### Table of formation energy, volume per atom and density of states near the Fermi level for crystals that contain niobium

This table holds calculated values of the formation energy, volume per atom and density of states near the Fermi level for 9 crystals that contain niobium. All calculations used PBEsol and were run in Quantum ESPRESSO.

| crystal | structure | formation energy (eV/atom) | volume per atom (Å³) | DOS within 0.2 eV of the Fermi level (states/eV per atom) |
|---|---|---|---|---|
| HfNb | C2/m | 0.1886 | 19.55 | 1.16 |
| NbCd | Pmma | 0.1985 | 18.42 | 0.79 |
| ZrNbSi2Ge2 | C2 | -0.5766 | 15.93 | 0.25 |
| Nb2AlC | P6_3/mmc | -0.5924 | 14.30 | 0.40 |
| NbFePb2O6 | P4/mmm | -1.7681 | 12.48 | 0.30 |
| TaNb2C3 | P-6m2 | -0.2240 | 11.32 | 0.81 |
| TaNb3C4 | Pm-3m | -0.6581 | 11.00 | 0.34 |
| TaNbN2 | Pmma | -1.3228 | 10.43 | 0.19 |
| NbW3C2N2 | Pmm2 | -0.5793 | 10.31 | 0.21 |

At the top of the range in volume per atom sits HfNb with 19.55 Å³, and at the bottom NbW3C2N2 with 10.31 Å³. In most cases, the crystal with the higher density of states near the Fermi level also has the larger volume per atom. An example that does not fit is TaNb2C3, whose density of states near the Fermi level (0.81 states/eV per atom) is higher than that of ZrNbSi2Ge2 (0.25 states/eV per atom), although its volume per atom (11.32 Å³) is smaller than that of ZrNbSi2Ge2 (15.93 Å³). For the 3 entries that contain tantalum, the volume per atom averages 10.92 Å³. The remaining entries average 15.17 Å³.